This table covers 14 films with (11-20) faces. It shows electron affinity and mean nearest-neighbour distance. Each value is an r2SCAN result from VASP 6.6.1.

\begin{tabular}{lrrrr}
\hline
crystal & crystal structure & film & electron affinity (eV) & mean nearest-neighbour distance (Å) \\
\hline
Ca2PI(11-20) & R-3m & 12.9 Å & 2.2 & 2.909 \\
MgTe(11-20) & wurtzite & 11.5 Å & 2.8 & 2.751 \\
GeSnTeSe(11-20) & R3m & 8.4 Å & 4.0 & 2.692 \\
Cd2TeS(11-20) & R3m & 8.7 Å & 4.0 & 2.576 \\
KZnP(11-20) & P6\_3/mmc & 6.1 Å & 2.6 & 2.556 \\
In3AsP2(11-20) & P3m1 & 4.2 Å & 3.5 & 2.508 \\
Ca2BrN(11-20) & R-3m & 5.5 Å & 2.0 & 2.475 \\
AlGaSbAs(11-20) & R3m & 4.2 Å & 3.6 & 2.453 \\
Mg3Se2S(11-20) & P3m1 & 6.2 Å & 2.9 & 2.448 \\
AlGaAsP(11-20) & P3m1 & 7.9 Å & 3.7 & 2.358 \\
Ga2BAs3(11-20) & P3m1 & 7.7 Å & 4.2 & 2.236 \\
SrZrO2(11-20) & R3m & 7.3 Å & 2.5 & 2.099 \\
ScInO3(11-20) & R3m & 6.8 Å & 3.4 & 2.021 \\
KNO3(11-20) & R3m & 11.0 Å & 2.9 & 1.559 \\
\hline
\end{tabular}

Compare electron affinity with mean nearest-neighbour distance. No clear pattern emerges in this table. Of the crystals listed, 3 contain gallium. On average their electron affinity is 3.8 eV, against 3.0 eV for the rest.